The table covers 16 crystals of the CsCl type. Their Poisson's ratio, maximum zone-centre phonon frequency without LO shift, heat capacity at 300 K and lattice parameter a were not measured but calculated, using LDA as implemented in VASP.

| crystal | Poisson's ratio | max. phonon at Γ, no LO shift (cm⁻¹) | isobaric heat capacity at 300 K (J/(K·mol of atoms)) | a (Å) |
|---|---|---|---|---|
| SrHg | 0.2870 | 95.7 | 25.9 | 3.86 |
| CaTl | 0.2660 | 141.2 | 25.3 | 3.76 |
| YTl | 0.3619 | 105.5 | 25.6 | 3.69 |
| CaHg | 0.2798 | 141.4 | 25.4 | 3.66 |
| MgTl | 0.4354 | 152.2 | 25.9 | 3.57 |
| YAg | 0.3220 | 128.1 | 25.4 | 3.54 |
| CaPd | 0.3679 | 167.8 | 24.9 | 3.42 |
| MgHg | 0.3862 | 170.5 | 25.4 | 3.39 |
| YRh | 0.3676 | 148.7 | 24.7 | 3.35 |
| VMo | 0.3564 | 305.0 | 23.3 | 3.02 |
| AlIr | 0.3265 | 295.9 | 22.7 | 2.98 |
| AlRh | 0.3012 | 294.6 | 22.6 | 2.95 |
| ZnCu | 0.3824 | 216.6 | 24.7 | 2.88 |
| VCr | 0.3825 | 330.9 | 22.8 | 2.85 |
| AlNi | 0.3051 | 308.6 | 22.8 | 2.84 |
| AlCo | 0.2517 | 346.9 | 21.8 | 2.80 |

No clear connection between the Poisson's ratio and the heat capacity at 300 K appeared in these data. The highest Poisson's ratio in the table belonged to MgTl (0.4354), the lowest to AlCo (0.2517).